### Calculated lattice parameter a and density of states near the Fermi level of crystals of the Cu3Au type

Calculated with r2SCAN+D3(BJ) in VASP, the lattice parameter a and density of states near the Fermi level of 10 crystals of the Cu3Au type are set out below.

```
crystal   a (Å)  DOS within 0.2 eV of the Fermi level (states/eV per atom)
La3Pb    5.0386                                                      1.385
La3In    5.0357                                                      1.371
La3Tl    5.0270                                                      1.381
La3Sn    5.0038                                                      1.352
La3Al    4.9454                                                      1.289
LaPb3    4.9073                                                      0.630
LaIn3    4.7359                                                      0.501
Ag3Sn    4.1870                                                      0.280
MgAg3    4.0846                                                      0.271
Ag3Au    4.0768                                                      0.251
```

The values of density of states near the Fermi level span the interval between Ag3Au, with 0.251 states/eV per atom, and La3Pb, with 1.385 states/eV per atom. The densities of states near the Fermi level and lattice parameters a broadly rise together: crystals with a higher density of states near the Fermi level mostly show a larger lattice parameter a. One departure from the tendency involves La3Tl and La3In. Although La3Tl has the higher density of states near the Fermi level of the two, at 1.381 states/eV per atom against 1.371 states/eV per atom, its lattice parameter a of 5.0270 Å is smaller than the 5.0357 Å of La3In.